We calculated the maximum gap near the Fermi level and substitution energy of 10 phosphorus-doped crystals that contain germanium at the PBEsol level with Quantum ESPRESSO. The values are listed in the table below.

```json
[
  {"crystal": "Si5Ge", "crystal structure": "C2/m", "defect": "P-doped, cell of 24 atoms", "max. gap near the Fermi level (eV)": 0.30, "substitution energy (eV)": 0.10},
  {"crystal": "Si2Ge", "crystal structure": "P-3m1", "defect": "P-doped, +1% biaxial strain in the (0001) plane, cell of 24 atoms", "max. gap near the Fermi level (eV)": 0.21, "substitution energy (eV)": 0.32},
  {"crystal": "SiGe", "crystal structure": "zinc blende", "defect": "P-doped, cell of 32 atoms", "max. gap near the Fermi level (eV)": 0.47, "substitution energy (eV)": 0.34},
  {"crystal": "SiGe2", "crystal structure": "Imm2", "defect": "P-doped, cell of 30 atoms", "max. gap near the Fermi level (eV)": 0.36, "substitution energy (eV)": 0.49},
  {"crystal": "Si3Ge7", "crystal structure": "Imm2", "defect": "P-doped, cell of 30 atoms", "max. gap near the Fermi level (eV)": 0.31, "substitution energy (eV)": 0.49},
  {"crystal": "GeC", "crystal structure": "zinc blende", "defect": "P-doped, cell of 32 atoms", "max. gap near the Fermi level (eV)": 1.50, "substitution energy (eV)": 0.67},
  {"crystal": "SiGeS4", "crystal structure": "I-4", "defect": "P-doped, cell of 30 atoms", "max. gap near the Fermi level (eV)": 1.08, "substitution energy (eV)": 1.97},
  {"crystal": "Ge2N2O", "crystal structure": "Cmc2_1", "defect": "P-doped, cell of 30 atoms", "max. gap near the Fermi level (eV)": 1.12, "substitution energy (eV)": 4.59},
  {"crystal": "GeO2", "crystal structure": "P4_2/mnm", "defect": "P-doped, cell of 24 atoms", "max. gap near the Fermi level (eV)": 0.44, "substitution energy (eV)": 6.90},
  {"crystal": "Si3GeO8", "crystal structure": "Cmmm", "defect": "P-doped, cell of 24 atoms", "max. gap near the Fermi level (eV)": 0.70, "substitution energy (eV)": 8.72}
]
```

On the whole, the maximum gap near the Fermi level tends to be larger where the substitution energy is higher. The trend does not hold for P-doped GeO2 and P-doped GeC. The substitution energy is higher for P-doped GeO2 (6.90 eV) than for P-doped GeC (0.67 eV), but the maximum gap near the Fermi level of P-doped GeO2, 0.44 eV, is smaller than the 1.50 eV of P-doped GeC.